Table of density and mean nearest-neighbour distance for crystals that contain indium

We calculated the density and mean nearest-neighbour distance of 11 crystals that contain indium. The method was HSE06, and the program was the unnamed code. The results are in the table. The mean atomic mass in the table followed directly from each formula.

| crystal | structure | density (g/cm³) | mean nearest-neighbour distance (Å) | mean atomic mass (u) |
|---|---|---|---|---|
| InAu | NiAs type | 11.5 | 2.84 | 155.89 |
| InAuPd | half-Heusler | 11.0 | 2.73 | 139.40 |
| Hf2InC | R3m | 11.4 | 2.48 | 120.95 |
| Ga3In5Sb8 | I-4m2 | 5.6 | 2.72 | 109.83 |
| InCuTe2 | I-42d | 5.9 | 2.66 | 108.39 |
| InSe | Pnnm | 5.7 | 2.64 | 96.90 |
| Ga3InBSb5 | R3m | 5.6 | 2.56 | 94.36 |
| Hf3InN4 | Pm-3m | 12.3 | 2.28 | 88.29 |
| CaInAgSe3 | Cm | 4.5 | 2.64 | 83.28 |
| InN | rock salt | 8.6 | 2.32 | 64.41 |
| AlGaIn2S4 | I-42m | 4.0 | 2.47 | 56.82 |

The mean nearest-neighbour distance ranged from 2.28 Å for Hf3InN4 to 2.84 Å for InAu. We saw a tendency in the table. Where the mean atomic mass was higher, the mean nearest-neighbour distance was mostly larger too. Compare Hf2InC with InSe. The mean atomic mass of Hf2InC was 120.95 u, that of InSe was 96.90 u. The mean nearest-neighbour distance came to 2.48 Å and 2.64 Å. So the mean nearest-neighbour distance of Hf2InC was smaller, against the tendency.

Not all of these crystals are known to be makeable. Some exist only as calculations.